## Distance to the site's neighbours and change in volume per atom of palladium-doped crystals

The table lists distance to the site's neighbours and change in volume per atom for 6 palladium-doped crystals. All values were calculated with r2SCAN in the unnamed code.

| crystal | crystal structure | defect | mean distance to neighbours (Å) | change in volume (%) |
|---|---|---|---|---|
| CaCuP | P6_3/mmc | Pd-doped, cell of 24 atoms | 2.38 | 1.100 |
| Ca2NiN2 | I4/mmm | Pd-doped, cell of 30 atoms | 1.92 | 0.744 |
| ZnS | wurtzite | Pd-doped, cell of 36 atoms | 2.41 | 0.398 |
| IrO2 | P4_2/mnm | Pd-doped, cell of 24 atoms | 2.02 | 0.279 |
| Ge | diamond | Pd-doped, cell of 54 atoms | 2.42 | 0.010 |
| Ta | bcc | Pd-doped, cell of 32 atoms | 2.86 | −0.662 |

Pd-doped CaCuP has the largest change in volume per atom in the table, 1.100 %. The smallest change in volume per atom belongs to Pd-doped Ta, with −0.662 %. A larger distance to the site's neighbours mostly goes with a smaller change in volume per atom. Pd-doped CaCuP does not follow this. Its distance to the site's neighbours is larger than that of Pd-doped Ca2NiN2, 2.38 Å against 1.92 Å. Yet its change in volume per atom is larger: 1.100 % against 0.744 %.